**Results for point defects in crystals that contain tungsten: change in volume per atom, maximum gap near the Fermi level, maximum atomic spin moment and distance to the site's neighbours**

Below you find the change in volume per atom, maximum gap near the Fermi level, maximum atomic spin moment and distance to the site's neighbours for 12 point defects in crystals that contain tungsten. The numbers are calculated values. We used r2SCAN in the unnamed plane-wave code.

| crystal | crystal structure | defect | change in volume (%) | max. gap near the Fermi level (eV) | max. spin moment of an atom (μB) | mean distance to neighbours (Å) |
|---|---|---|---|---|---|---|
| W3MoO12 | P4 | 4.17% N | 0.42 | 0.59 | 0.52 | 1.7875 |
| AlWO4 | C2/m | B-doped, cell of 36 atoms | 2.27 | 0.61 | 0.29 | 2.0360 |
| ZnWO4 | P2/c | 6.25% N | 0.70 | 1.36 | 0.63 | 2.0476 |
| WSnO5 | Cm | In-doped, cell of 42 atoms | 0.27 | 1.63 | 0.83 | 2.1614 |
| BaWO4 | I4_1/a | Cs-doped, cell of 24 atoms | 4.17 | 5.05 | 0.12 | 2.9540 |
| Ba2CaWO6 | I4/m | K-doped, cell of 30 atoms | 0.17 | 3.29 | 0.11 | 3.0174 |
| WO3 | P2_1/c | Ti-doped, cell of 32 atoms | 2.06 | 1.01 | 0.72 | 1.9367 |
| MgZnW2O8 | P2 | V-doped, cell of 48 atoms | -0.68 | 2.95 | 0.22 | 1.9210 |
| CaWO4 | I4_1/a | 12.5% Bi | 0.57 | 3.89 | 0.18 | 2.4513 |
| GaCuW2O8 | P2 | 12.5% N | 1.94 | 1.02 | 0.65 | 1.9051 |
| SrWO4 | I4_1/a | K-doped, cell of 24 atoms | 1.96 | 4.92 | 0.09 | 2.7021 |
| BaCaW2O8 | I-4 | Y-doped, cell of 48 atoms | -1.19 | 3.95 | 0.15 | 2.4343 |

The maximum atomic spin moment and the maximum gap near the Fermi level mostly move in opposite directions here. Where the maximum atomic spin moment is larger, the maximum gap near the Fermi level is usually smaller. The tendency does not always hold. For In-doped WSnO5 the maximum atomic spin moment is 0.83 μB, for W3MoO12 with 4.17% N it is 0.52 μB. The maximum gap near the Fermi level of In-doped WSnO5 is 1.63 eV, which is larger than the 0.59 eV of W3MoO12 with 4.17% N. The largest maximum atomic spin moment belongs to In-doped WSnO5 (0.83 μB). The smallest maximum atomic spin moment belongs to K-doped SrWO4 (0.09 μB).